The table holds calculated elastic constant C44, minimum optical phonon frequency, volume per atom and bulk modulus for 6 crystals that contain oxygen. All runs used PET-OMat-S in UPET.

| crystal | C44 (GPa) | min. optical phonon at Γ (cm⁻¹) | volume per atom (Å³) | bulk modulus (GPa) |
|---|---|---|---|---|
| RbYV2O6 (P4/mmm) | 82.8 | -177.38 | 11.853 | 166 |
| NbO2 (rutile) | 81.6 | 97.42 | 12.283 | 231 |
| Co3Au3O8 (R32) | 37.9 | -116.67 | 12.532 | 115 |
| WSO6 (P4/mmm) | 84.2 | -727.56 | 12.583 | 154 |
| MgMnO2 (P3m1) | 37.6 | 132.07 | 13.250 | 107 |
| WMoO6 (P6/mmm) | 57.3 | -295.03 | 15.416 | 161 |

The highest elastic constant C44 in the table belongs to WSO6, at 84.2 GPa, and the lowest to MgMnO2, at 37.6 GPa. I see a tendency for a higher elastic constant C44 to go with a lower minimum optical phonon frequency. It is not without exceptions. RbYV2O6 and WMoO6 do not fit the tendency. With 82.8 GPa against 57.3 GPa, RbYV2O6 has the higher elastic constant C44, while its minimum optical phonon frequency of -177.38 cm⁻¹ is higher than the -295.03 cm⁻¹ of WMoO6. The elastic constant C44 hardly differs between RbYV2O6 (82.8 GPa) and WSO6 (84.2 GPa), while the minimum optical phonon frequency does, at -177.38 cm⁻¹ against -727.56 cm⁻¹.

I list imaginary phonon frequencies as negative values. Any negative entry therefore means the structure is not stable as given.